Calculations with PBEsol in the unnamed plane-wave code were carried out for 10 films with (001) faces, and the resulting work function and maximum atomic spin moment are tabulated below.

| crystal | crystal structure | film | work function (eV) | max. spin moment of an atom (μB) |
|---|---|---|---|---|
| Mn2ZnS3(001) | Immm | 16.0 Å | 4.24 | 3.905 |
| Fe(001) | bcc | 4.2 Å | 3.94 | 2.854 |
| FeCo(001) | Imma | 11.9 Å | 5.01 | 2.823 |
| Mg4VO5(001) | I4/m | 8.5 Å | 1.80 | 2.261 |
| CoRh(001) | C2/m | 15.8 Å | 4.93 | 1.900 |
| CoPtRh2(001) | – | 8 Å, Pt at the surface | 5.33 | 1.891 |
| AlCo2Cu(001) | C2/c | 6.2 Å | 4.81 | 1.418 |
| FeMoSi2(001) | P2_1 | 9.4 Å | 3.92 | 1.380 |
| NiPd(001) | C2/m | 13.0 Å | 5.05 | 0.866 |
| Al3Fe2(001) | I4/mmm | 7.1 Å | 3.28 | 0.000 |

Of the crystals listed, CoPtRh2(001) has the largest work function (5.33 eV), while Mg4VO5(001) has the smallest work function (1.80 eV). The maximum atomic spin moment and the work function appear to vary independently of each other in this set. If the crystals that contain cobalt are taken separately, 4 in number, their mean work function is found to be 5.02 eV, compared with 3.71 eV for the remainder.